# Computed density of states near the Fermi level and formation energy for crystals of three elements

Calculated density of states near the Fermi level and formation energy for 10 crystals of three elements follow. Method: rev-vdW-DF2, program: VASP. Mean atomic mass follows directly from composition and needs no calculation.

| crystal | structure | DOS within 0.2 eV of the Fermi level (states/eV per atom) | formation energy (eV/atom) | mean atomic mass (u) |
|---|---|---|---|---|
| CrPb2N2 | I4/mmm | 0.4 | 0.53 | 98.9 |
| SiSnN2 | P-6m2 | 0.5 | 0.51 | 43.7 |
| InPN2 | Pmmn | 0.1 | 0.27 | 43.5 |
| CdSnSe2 | P4mm | 0.2 | -0.25 | 97.3 |
| TiSn2Te6 | C2/m | 0.6 | -0.29 | 116.8 |
| CrNi2Se4 | P-42m | 1.1 | -0.31 | 69.3 |
| NbPI | P-6m2 | 0.9 | -0.31 | 83.6 |
| TiMo2S6 | C2/m | 0.3 | -1.05 | 48.0 |
| HfTeSe | P3m1 | 0.2 | -1.08 | 128.4 |
| CrTeO6 | Amm2 | 0.2 | -1.19 | 34.4 |

At the top of the formation energy range is CrPb2N2 with 0.53 eV/atom. At the bottom is CrTeO6 with -1.19 eV/atom. No clear link between density of states near the Fermi level and formation energy appears in these data. The 3 crystals that contain nitrogen have a mean formation energy of 0.44 eV/atom. The others average -0.64 eV/atom.